The table below has 11 films that contain phosphorus in it. The columns are density of states near the Fermi level and surface energy. None of it is measured. It all comes from PBEsol runs in CP2K 2026.2.

```
crystal          crystal structure    film  DOS within 0.2 eV of the Fermi level (states/eV per atom)  surface energy (J/m²)
AlBP2(100)                    C2/m   5.9 Å                                                       0.22                  0.743
AlB2AsP2(11-20)               P3m1   5.0 Å                                                       0.39                  0.958
TiWAsP(010)                   Imm2   9.9 Å                                                       0.51                  2.342
TaNbAsP(100)                  Imm2   6.7 Å                                                       0.51                  2.636
Ta2AsP(010)                   Imm2  10.2 Å                                                       0.52                  2.835
Hf3P2(010)                    Pnma   7.1 Å                                                       0.63                  2.329
CoWP(001)                     Pnma  10.0 Å                                                       0.64                  2.869
Mn2PtRuP2(100)              Pmn2_1   7.3 Å                                                       0.66                  1.734
CsMnP(100)                  P4/nmm   7.6 Å                                                       0.69                  0.554
BaNi2AsP(100)                 I4mm   7.9 Å                                                       0.84                  0.868
VP(10-10)                NiAs type  10.7 Å                                                       0.87                  1.959
```

For the surface energy, the two ends are CoWP(001) at 2.869 J/m² and CsMnP(100) at 0.554 J/m². Sort by the surface energy and look at the density of states near the Fermi level. It jumps around. No clear relation.